# Computed minimum direct gap and ionisation energy of films that contain tin

The table below lists the minimum direct gap and ionisation energy of 17 films that contain tin. All values were calculated with PBE+D3(BJ) in VASP. The calculations rest on crystal structures obtained beforehand by relaxation with PBEsol.

```
crystal          crystal structure                     film  minimum direct gap (eV)  ionisation energy (eV)
Ba2Sn(010)                    Pnma                   11.1 Å                    0.211                    2.44
GeSn2C(11-20)                  R3m                    7.8 Å                    0.338                    4.22
SiGe2Sn(11-20)                 R3m          8.2 Å, H-capped                    1.153                    4.53
SiGeSn(001)                   C2/m         16.0 Å, H-capped                    0.672                    4.56
SiSn3(11-20)                  P3m1          8.8 Å, H-capped                    1.318                    4.67
ZnSnSbAs(11-20)                R3m                   10.6 Å                    0.410                    4.80
GeSn(110)              zinc blende          4.3 Å, H-capped                    1.851                    4.87
SnC(11-20)                wurtzite          5.3 Å, H-capped                    3.164                    5.01
Si3SnC4(11-20)                P3m1                    8.0 Å                    0.591                    5.02
MgSnN2(11-20)                  R3m                    6.8 Å                    0.415                    5.05
Sn3N4(0001)                 P6_3/m                    6.9 Å                    0.239                    5.19
Sn2SeS3(110)                  Imm2                   15.7 Å                    0.580                    5.83
Cd2SnO4(010)                  Pbam                   14.9 Å                    0.591                    5.84
MgGe3SnO8(100)                   –  10 Å, Sn at the surface                    3.476                    6.06
MgSnO3(0001)                   R-3                    9.4 Å                    3.187                    6.12
SnO2(001)                   rutile                    6.4 Å                    0.837                    6.84
Sn3PbO8(010)                  Cmmm                   10.3 Å                    0.393                    7.17
```

Of all the entries, Sn3PbO8(010) shows the highest ionisation energy (7.17 eV), while Ba2Sn(010) shows the lowest ionisation energy (2.44 eV). The values given here reveal no systematic dependence of the minimum direct gap on the ionisation energy. With ionisation energies of 5.01 eV and 5.02 eV, SnC(11-20) and Si3SnC4(11-20) are nearly alike in this respect. Their minimum direct gaps, however, are 3.164 eV and 0.591 eV respectively.